The 15 crystals of space group P-3m1 in this table are compared by band gaps. The calculations used PBE and were run in GPAW 26.7.0. All calculations used structures previously relaxed with PBEsol. The mean atomic mass follows from the formula of each crystal and therefore does not depend on the calculations.

| crystal | band gap (eV) | mean atomic mass (u) |
|---|---|---|
| Li5AgCl6 | 3.33 | 29.61 |
| Au2Ge2Te5 | 0.00 | 130.80 |
| Cd3Se2S | 0.00 | 87.87 |
| LaIn2AsO6 | 1.21 | 53.95 |
| Ti7CrN8 | 0.00 | 31.20 |
| Hf2TiCN2 | 0.00 | 74.15 |
| In2O3 | 0.77 | 55.53 |
| Mg3Sb2 | 0.16 | 63.29 |
| HfTa2C3 | 0.00 | 96.07 |
| SrHfBr2 | 0.00 | 106.48 |
| SrHfCl2 | 0.00 | 84.25 |
| W2MoO9 | 0.33 | 50.64 |
| Sr2TiSnS6 | 0.23 | 53.42 |
| Rb4VGaF12 | 1.15 | 38.36 |
| Sc2GaN3 | 0.79 | 33.61 |

In most of the table, where the band gap is larger, the mean atomic mass is lower. The tendency does not hold for In2O3 and Ti7CrN8. The band gap of In2O3, 0.77 eV, is larger than that of Ti7CrN8, 0.00 eV, but its mean atomic mass, 55.53 u, is higher than the 31.20 u of Ti7CrN8.

Whether every crystal listed here can actually be made is not settled by such calculations, and some are known only on paper.